## Crystals of space group I-42d, calculated band gap, lattice parameter a and density

Below are band gap, lattice parameter a and density for 9 crystals of space group I-42d. These are calculated values, obtained with PBE+D3(BJ) in SIESTA. Unlike the other columns, the mean atomic mass follows directly from the formula.

| crystal | band gap (eV) | a (Å) | mean atomic mass (u) | density (g/cm³) |
|---|---|---|---|---|
| AlAgS2 | 2.2 | 5.7427 | 49.74 | 3.910 |
| AlAgSe2 | 1.4 | 6.0432 | 73.20 | 4.915 |
| ZnSnP2 | 0.9 | 5.6658 | 61.51 | 4.468 |
| AlCuSe2 | 1.2 | 5.6248 | 62.12 | 4.703 |
| AgGaS2 | 1.1 | 5.7498 | 60.43 | 4.644 |
| SiS2 | 2.6 | 5.2776 | 30.74 | 2.454 |
| CaGeN2 | 2.6 | 5.4807 | 35.18 | 4.414 |
| ZnGeAs2 | 0.0 | 5.7330 | 71.96 | 5.131 |
| LiBO2 | 7.4 | 4.2113 | 12.44 | 2.875 |

Of all crystals listed, AlAgSe2 has the largest lattice parameter a (6.0432 Å) and LiBO2 the smallest (4.2113 Å). A larger lattice parameter a tends to go with a higher mean atomic mass. This is a tendency, not a strict rule. Compare AlAgS2 with AlCuSe2. The lattice parameter a is 5.7427 Å for AlAgS2 and 5.6248 Å for AlCuSe2. The mean atomic mass is 49.74 u for AlAgS2 and 62.12 u for AlCuSe2, so AlAgS2 has the lower mean atomic mass despite its larger lattice parameter a.

With PBE+D3(BJ), the calculated band gaps are usually below the measured ones.